Crystals of space group Cm: calculated formation energy and volume per atom

For 11 crystals of space group Cm, the formation energy and volume per atom were calculated with r2SCAN using VASP, and the results are given below. Unlike the other columns, the mean atomic mass comes directly from the formula, not from the calculations.

| crystal | mean atomic mass (u) | formation energy (eV/atom) | volume per atom (Å³) |
|---|---|---|---|
| Ti3VO8 | 27 | −3.188 | 11.85 |
| Ti2CN | 30 | −1.551 | 9.83 |
| Ga8AsP7 | 53 | −0.510 | 20.52 |
| TaNb5As3P3 | 80 | −0.925 | 16.71 |
| SiGe2Sn3 | 88 | 0.086 | 28.12 |
| MgHg7O8 | 97 | −0.582 | 16.35 |
| GeSnSb2TeSe4 | 98 | −0.209 | 29.03 |
| Zn2Cd2SnTe5 | 111 | −0.415 | 33.67 |
| GaIn5Sb6 | 115 | −0.232 | 34.16 |
| Cs4Te5Se | 125 | −0.910 | 46.46 |
| ZnCd2Hg3Te3Se3 | 126 | −0.418 | 31.16 |

The volume per atom generally follows the mean atomic mass: a higher mean atomic mass mostly comes with a larger volume per atom. MgHg7O8 has a higher mean atomic mass than Ga8AsP7 (97 u against 53 u), yet its volume per atom is smaller: 16.35 Å³ against 20.52 Å³. A mean volume per atom of 35.08 Å³ holds for the 4 crystals that contain tellurium, and a mean of 19.65 Å³ for all others. With 125 u and 126 u, the mean atomic mass of Cs4Te5Se and ZnCd2Hg3Te3Se3 is almost equal. Their volume per atom differs clearly, 46.46 Å³ for Cs4Te5Se and 31.16 Å³ for ZnCd2Hg3Te3Se3.